Listed are 11 films with (110) faces that contain gold together with their density of states near the Fermi level and mean nearest-neighbour distance. The numbers come from calculations with PBE, run in SIESTA 5.4.2.

| crystal | crystal structure | film | DOS within 0.2 eV of the Fermi level (states/eV per atom) | mean nearest-neighbour distance (Å) |
|---|---|---|---|---|
| La2ZnAu(110) | P4/mmm | 8.0 Å | 1.116 | 3.173 |
| Zr4Zn2AuPd(110) | – | 10 Å, Au at the surface | 1.064 | 2.869 |
| LaScAu2(110) | – | 10 Å, Sc at the surface | 0.943 | 2.933 |
| LaAu(110) | – | 10 Å, La at the surface | 0.940 | 3.130 |
| LaYAu2(110) | – | 10 Å, Y at the surface | 0.836 | 3.042 |
| Ni2AuSn(110) | Heusler | 6.6 Å | 0.801 | 2.646 |
| InAuSn(110) | C2/m | 10.7 Å | 0.462 | 2.855 |
| CrAu4(110) | I4/m | 9.2 Å | 0.431 | 2.821 |
| Mg2CuAu(110) | – | 9 Å, Cu at the surface | 0.401 | 2.765 |
| Mg2AgAu(110) | – | 9 Å, Ag at the surface | 0.352 | 2.822 |
| MgAu(110) | – | 9 Å, Au at the surface | 0.326 | 2.819 |

The density of states near the Fermi level spans a range from 0.326 states/eV per atom for MgAu(110) up to 1.116 states/eV per atom for La2ZnAu(110), which mark the lowest and highest values in the set. The density of states near the Fermi level mostly follows the mean nearest-neighbour distance. Crystals whose mean nearest-neighbour distance is larger generally show a higher density of states near the Fermi level.

There are exceptions, Mg2AgAu(110) among them. Its mean nearest-neighbour distance (2.822 Å) is larger than that of Ni2AuSn(110) (2.646 Å), while its density of states near the Fermi level (0.352 states/eV per atom) is lower than that of Ni2AuSn(110) (0.801 states/eV per atom). The mean nearest-neighbour distance barely separates Zr4Zn2AuPd(110) from InAuSn(110), 2.869 Å against 2.855 Å, while the density of states near the Fermi level does: 1.064 states/eV per atom for Zr4Zn2AuPd(110) and 0.462 states/eV per atom for InAuSn(110). Among these crystals, 3 contain magnesium. Their mean density of states near the Fermi level is 0.360 states/eV per atom, while the rest have a mean density of states near the Fermi level of 0.824 states/eV per atom.